Calculations with PBE in VASP 6.6.1 gave the volume per atom, formation energy and minimum direct gap of 16 crystals of space group Pna2_1. The table shows the results. The mean atomic mass is set by the formula of each crystal. The calculations do not affect it.

```
crystal,volume per atom (Å³),formation energy (eV/atom),minimum direct gap (eV),mean atomic mass (u)
CdSb2,37.150,-0.022,0.55,118.64
InCuO2,17.763,-0.925,0.53,52.59
MgSiAs2,24.178,-0.310,1.49,50.56
SnO2,21.313,-1.311,2.16,50.24
ScInN2,15.299,-0.776,2.13,46.95
InAlN2,13.054,-0.643,1.52,42.45
GaCuO2,12.383,-1.180,0.17,41.32
RbAlO2,16.138,-2.544,3.74,36.11
ScGaN2,13.101,-1.022,3.27,35.67
GeO2,16.284,-1.618,3.54,34.88
MgSiP2,21.270,-0.439,1.95,28.58
LiGaO2,11.177,-2.037,3.19,27.17
ScAlN2,12.363,-1.504,3.06,24.99
ScBN2,9.308,-1.132,1.89,20.95
Al2O3,9.258,-3.004,4.83,20.39
CO2,7.841,-0.882,7.82,14.67
```

- The minimum direct gap is largest for CO2, at 7.82 eV. It is smallest for GaCuO2, at 0.17 eV.
- The minimum direct gap tends to fall as the mean atomic mass rises. When the mean atomic mass is higher, the minimum direct gap is mostly smaller.
- An exception is RbAlO2. Its mean atomic mass of 36.11 u is higher than the 20.95 u of ScBN2. Its minimum direct gap of 3.74 eV is larger than the 1.89 eV of ScBN2.
- MgSiAs2 and GaCuO2 are another exception. MgSiAs2 has the higher mean atomic mass, with 50.56 u against 41.32 u. Yet its minimum direct gap is larger than that of GaCuO2, with 1.49 eV against 0.17 eV.
- Along ScBN2 1.89 eV, ScAlN2 3.06 eV, ScGaN2 3.27 eV, ScInN2 2.13 eV, only one element is replaced, each time by the next one down its group. The minimum direct gap changes direction along the way.

PBE usually gives volumes slightly larger than measured. Densities therefore come out slightly too low.